**Survey of crystals that contain lanthanum: elastic constant C13 and elastic constant C33**

For 9 crystals that contain lanthanum, the elastic constant C13 and elastic constant C33 were calculated with SevenNet-l3i5, using SevenNet 0.13.0. The table collects the results.

\begin{tabular}{lrr}
\hline
crystal & C13 (GPa) & C33 (GPa) \\
\hline
La4FeRu3Si4 (I-42m) & 41.1 & 62.67 \\
LaTa2TlO7 (P4/mmm) & 49.5 & 106.25 \\
LaAlGe (I4\_1md) & 58.0 & 131.45 \\
NaLaIrO4 (I4mm) & 82.1 & 228.73 \\
LaGd2YO6 (P3m1) & 87.1 & 149.14 \\
La2MgSiO6 (R-3) & 95.8 & 309.44 \\
LaFe2RuO6 (R3) & 103.7 & 157.12 \\
LaTaSi2O8 (I-4m2) & 118.6 & 407.94 \\
LiLaRu2O6 (P4/mmm) & 142.5 & 231.65 \\
\hline
\end{tabular}

LaTaSi2O8 has the highest elastic constant C33 in the table, 407.94 GPa, and La4FeRu3Si4 has the lowest, at 62.67 GPa. There is a tendency for the elastic constant C33 to be higher in crystals whose elastic constant C13 is higher. Compare LaGd2YO6 with NaLaIrO4: a higher elastic constant C13 for LaGd2YO6 (87.1 GPa against 82.1 GPa) comes with a lower elastic constant C33 (149.14 GPa against 228.73 GPa). Among the 3 crystals that contain silicon, the mean elastic constant C33 is 260.02 GPa. The other crystals give a mean of 167.39 GPa.